Mean nearest-neighbour distance, density and minimum direct gap calculated for crystals of space group Cm

In this example, 9 crystals of space group Cm are compared. Their mean nearest-neighbour distance, density and minimum direct gap were calculated with r2SCAN, using the unnamed plane-wave code.

```
crystal	mean nearest-neighbour distance (Å)	density (g/cm³)	minimum direct gap (eV)
LaScTa2Se8	2.528	5.79	0.9
Zn3HgTeS3	2.422	5.57	0.4
MgZn2Te3	2.672	4.91	1.8
Al3Ga5As4P4	2.387	4.11	1.9
Y2SiGeO7	1.778	4.35	5.1
In6SbAsP4	2.585	5.06	0.5
YGa2InN4	2.094	6.95	1.4
AlBN2	1.584	3.15	3.3
SiGe11	2.437	5.07	0.5
```

It can be seen that minimum direct gap and density mostly run in opposite directions: the crystals with a larger minimum direct gap usually have a lower density. The trend does not hold everywhere. Compared with In6SbAsP4, YGa2InN4 has a larger minimum direct gap (1.4 eV against 0.5 eV), but its density is higher (6.95 g/cm³ against 5.06 g/cm³). For Y2SiGeO7, the minimum direct gap is largest in the table, at 5.1 eV. For Zn3HgTeS3, it is smallest, at 0.4 eV.